Band gaps of crystals of space group Imm2

In this section we compare 6 crystals of space group Imm2. With revTPSS in VASP, we calculate their band gaps, which the table lists. The crystal structures come from an earlier relaxation with LDA. We obtain the mean atomic mass from the formula, not from the calculations.

| crystal | mean atomic mass (u) | band gap (eV) |
|---|---|---|
| ZnCdHgTe3 | 127 | 0.59 |
| ZnCdHgSe3 | 103 | 0.38 |
| ZnCdHgS3 | 79 | 0.87 |
| Nb2AsP | 73 | 0.00 |
| FeCoNi | 58 | 0.00 |
| Al2Ga2InP5 | 46 | 1.42 |

The band gap does not move steadily in either direction through the series ZnCdHgS3 0.87 eV, ZnCdHgSe3 0.38 eV, ZnCdHgTe3 0.59 eV, in which one element moves down its group. The band gap does not follow the mean atomic mass in any clear way here.